### Crystals that contain titanium compared by formation energy and degree of spin polarisation near the Fermi level

For 11 crystals that contain titanium, the table gives formation energy and degree of spin polarisation near the Fermi level. The values come from PBEsol calculations that I run in VASP 6.6.1. The mean atomic mass is taken from the formula, not from the calculations.

| crystal | mean atomic mass (u) | formation energy (eV/atom) | degree of spin polarisation (%) |
|---|---|---|---|
| MgTi2 (P6_3/mmc) | 40 | 0.30 | 10 |
| TiNbCu3 (I4mm) | 66 | 0.02 | 0 |
| TiNi2W (P4/mmm) | 87 | -0.16 | 0 |
| TiNiBi2Se6 (R3) | 100 | -0.44 | 16 |
| NaTiIN (R3m) | 53 | -0.84 | 12 |
| Ti3CrCN3 (Pm) | 31 | -1.12 | 26 |
| Hf2Ti2CrN5 (I4mm) | 57 | -1.66 | 13 |
| TiAl2BiO6 (R32) | 41 | -2.44 | 100 |
| Ca2TiCoO6 (P4/mmm) | 28 | -2.51 | 88 |
| TiNbO4 (P-4m2) | 34 | -2.79 | 84 |
| La2TiFeO6 (R-3) | 48 | -2.99 | 100 |

- The mean degree of spin polarisation near the Fermi level is 93 % among the crystals that contain oxygen (there are 4) and 11 % among the others.
- As a rule, though not a strict one, a crystal with a higher formation energy has a lower degree of spin polarisation near the Fermi level.
- TiAl2BiO6 and TiNbO4 go against this: TiAl2BiO6 has the higher formation energy (-2.44 eV/atom against -2.79 eV/atom), yet its degree of spin polarisation near the Fermi level is higher, 100 % against 84 %.